**Volume per atom and effective electron mass for a set of crystals of four elements**

Calculations with LDA in SIESTA were performed for 15 crystals of four elements, and the resulting volume per atom and effective electron mass are collected in the table below. The values of the mean atomic mass follow directly from the chemical formula and are not calculated results.

| crystal | structure | mean atomic mass (u) | volume per atom (Å³) | electron mass (mₑ) |
|---|---|---|---|---|
| BaSrTl4O4 | P2/m | 110.65 | 20.32 | 0.253 |
| ZnPbSeS | P3m1 | 95.90 | 27.38 | 0.349 |
| GaIn3Se2S2 | P3m1 | 79.53 | 25.39 | 0.094 |
| AlGaSbAs | P3m1 | 73.35 | 25.36 | 0.117 |
| AlAgSeS | Cc | 61.47 | 21.91 | 0.166 |
| GaCu2BiO4 | P-3m1 | 58.72 | 13.40 | 0.504 |
| Mg2CdSe2S | Cmc2_1 | 58.50 | 25.19 | 0.173 |
| Mg4AsBr3Cl2 | P-62m | 48.28 | 25.29 | 0.265 |
| ZnGeSn2O6 | R3 | 47.14 | 11.90 | 1.461 |
| MgCdSn2O6 | R3 | 47.01 | 11.88 | 0.223 |
| LiCuBrCl | Pm | 46.46 | 20.35 | 0.285 |
| NbSb2AsO10 | Amm2 | 40.81 | 15.12 | 0.439 |
| HfSi2SnO8 | I-4m2 | 40.11 | 10.52 | 0.447 |
| Mg2ZnCdO4 | R-3m | 36.30 | 10.01 | 0.272 |
| Mg4SiSnO8 | F-43m | 26.57 | 10.23 | 0.330 |

ZnPbSeS is found to have the largest volume per atom in the table (27.38 Å³), while Mg2ZnCdO4 has the smallest (10.01 Å³). For most entries, a higher mean atomic mass is accompanied by a larger volume per atom. This does not hold for BaSrTl4O4 and Mg4AsBr3Cl2. The mean atomic mass of BaSrTl4O4 is higher (110.65 u against 48.28 u), but its volume per atom is smaller (20.32 Å³ against 25.29 Å³). The tendency is also not followed by GaCu2BiO4 and LiCuBrCl. For GaCu2BiO4, the mean atomic mass (58.72 u) is higher than for LiCuBrCl (46.46 u), but the volume per atom (13.40 Å³) is smaller than for LiCuBrCl (20.35 Å³). For GaCu2BiO4 and Mg2CdSe2S, the mean atomic mass is almost equal (58.72 u and 58.50 u), while the volume per atom is clearly not (13.40 Å³ and 25.19 Å³). For the 8 crystals that contain oxygen, the mean volume per atom is 12.92 Å³. For the remaining crystals it is 24.41 Å³.

The densities obtained with LDA are usually slightly too high, since this method usually gives volumes slightly smaller than measured.